### Values of maximum gap near the Fermi level and maximum shift of a host atom calculated for point defects in crystals that contain indium

Calculations with PBEsol, carried out in VASP 6.6.1, provided the maximum gap near the Fermi level and maximum shift of a host atom of the 17 point defects in crystals that contain indium given in the table.

```json
[
  {"crystal": "Al5In3Sb8", "crystal structure": "Pm", "defect": "In vacancy (site 3 of 3), cell of 31 atoms", "max. gap near the Fermi level (eV)": 0.455, "max. shift of a host atom (Å)": 0.51},
  {"crystal": "ScAlInN3", "crystal structure": "P3m1", "defect": "N interstitial, cell of 25 atoms", "max. gap near the Fermi level (eV)": 0.399, "max. shift of a host atom (Å)": 0.57},
  {"crystal": "AlInCdO4", "crystal structure": "R3m", "defect": "Al-on-In antisite, cell of 28 atoms", "max. gap near the Fermi level (eV)": 0.963, "max. shift of a host atom (Å)": 0.19},
  {"crystal": "In2Se3", "crystal structure": "P6_1", "defect": "Cu interstitial, cell of 31 atoms", "max. gap near the Fermi level (eV)": 0.383, "max. shift of a host atom (Å)": 0.67},
  {"crystal": "Al3InAs3P", "crystal structure": "Amm2", "defect": "P-on-Al antisite (next to 4 As), cell of 32 atoms", "max. gap near the Fermi level (eV)": 0.298, "max. shift of a host atom (Å)": 0.09},
  {"crystal": "AlInCu2O4", "crystal structure": "R-3m", "defect": "Al-on-In antisite, cell of 32 atoms", "max. gap near the Fermi level (eV)": 0.885, "max. shift of a host atom (Å)": 0.19},
  {"crystal": "Y2Sc3InN6", "crystal structure": "Cm", "defect": "In-on-Y antisite (site 1 of 2), cell of 24 atoms", "max. gap near the Fermi level (eV)": 0.967, "max. shift of a host atom (Å)": 0.07},
  {"crystal": "In3AsP2", "crystal structure": "P3m1", "defect": "P-on-As antisite, cell of 24 atoms", "max. gap near the Fermi level (eV)": 0.208, "max. shift of a host atom (Å)": 0.07},
  {"crystal": "GaInP2", "crystal structure": "P3m1", "defect": "P vacancy (next to 1 Ga and 3 In), cell of 35 atoms", "max. gap near the Fermi level (eV)": 0.577, "max. shift of a host atom (Å)": 0.43},
  {"crystal": "AlGa2InO6", "crystal structure": "R3", "defect": "Al-on-Ga antisite (site 2 of 2), cell of 40 atoms", "max. gap near the Fermi level (eV)": 2.675, "max. shift of a host atom (Å)": 0.06},
  {"crystal": "Sc5InN6", "crystal structure": "Cmmm", "defect": "Sc vacancy (site 1 of 3), cell of 23 atoms", "max. gap near the Fermi level (eV)": 0.746, "max. shift of a host atom (Å)": 0.17},
  {"crystal": "GaInAsP", "crystal structure": "Pm", "defect": "Ga vacancy (site 3 of 3), cell of 23 atoms", "max. gap near the Fermi level (eV)": 0.272, "max. shift of a host atom (Å)": 0.44},
  {"crystal": "AlGa4InP6", "crystal structure": "Cm", "defect": "In interstitial, cell of 25 atoms", "max. gap near the Fermi level (eV)": 0.828, "max. shift of a host atom (Å)": 2.46},
  {"crystal": "YSc2In2N5", "crystal structure": "R3m", "defect": "Sc-on-In antisite (site 1 of 2), cell of 30 atoms", "max. gap near the Fermi level (eV)": 0.762, "max. shift of a host atom (Å)": 0.07},
  {"crystal": "AlGa2In2P5", "crystal structure": "R3m", "defect": "P-on-Ga antisite (site 1 of 2), cell of 30 atoms", "max. gap near the Fermi level (eV)": 0.238, "max. shift of a host atom (Å)": 0.14},
  {"crystal": "AlIn2N3", "crystal structure": "P3m1", "defect": "N vacancy (site 4 of 6), cell of 35 atoms", "max. gap near the Fermi level (eV)": 0.400, "max. shift of a host atom (Å)": 0.19},
  {"crystal": "Ga2InP3", "crystal structure": "I-4m2", "defect": "P-on-Ga antisite, cell of 30 atoms", "max. gap near the Fermi level (eV)": 0.482, "max. shift of a host atom (Å)": 0.12}
]
```

The maximum gap near the Fermi level does not follow the maximum shift of a host atom in any clear way for these crystals. With 2.675 eV, the Al-on-Ga antisite in AlGa2InO6 has the largest maximum gap near the Fermi level of all crystals in the table, whereas the maximum gap near the Fermi level of the P-on-As antisite in In3AsP2 is smallest, at 0.208 eV.